# Crystals that contain hydrogen compared by band gap and volume per atom

ABINIT 10.8.3 calculations at the PW91 level gave the band gap and volume per atom of the 6 crystals that contain hydrogen listed here.

```
crystal	band gap (eV)	volume per atom (Å³)
ZrH2 (I4/mmm)	0.00	9.22
LiH (rock salt)	3.06	8.08
NaLi3H4 (Pm-3m)	3.54	9.93
Na3LiH4 (Pm-3m)	3.56	12.96
NaLiH2 (P4/mmm)	3.77	11.52
NaH (rock salt)	3.77	14.30
```

The volume per atom is largest for NaH (14.30 Å³) and smallest for LiH (8.08 Å³). Volume per atom and band gap mostly rise together here. Compare ZrH2 and LiH: the volume per atom is 9.22 Å³ against 8.08 Å³, the band gap 0.00 eV against 3.06 eV, so ZrH2 combines a larger volume per atom with a band gap that is smaller.